## Results for crystals that contain beryllium, band gap and Poisson's ratio

What follows is a table of band gap and Poisson's ratio for 12 crystals that contain beryllium, computed with PBEsol in the unnamed plane-wave code.

```
crystal        structure  band gap (eV)  Poisson's ratio
KBeN                Cmce           1.54            0.172
BeCd2Se3              Cc           1.25            0.325
Be2C        antifluorite           1.08            0.084
Be4CdTe5           I-4m2           1.64            0.262
BeCu3S4            P-43m           0.00            0.354
Be3Ni         Cu3Au type           0.00            0.293
BeCd2Se3            P3m1           0.86            0.350
BeInN             P2_1/c           0.00            0.240
BeAl2SiAs4         I-42m           1.05            0.245
Zn3BeS4            P-43m           2.77            0.291
BeAg2GeS4            I-4           1.34            0.357
ZnBe3SeS3            R3m           1.37            0.254
```

The highest Poisson's ratio in the table belongs to BeAg2GeS4 at 0.357, and the lowest to Be2C at 0.084. No clear trend links band gap to Poisson's ratio in this set.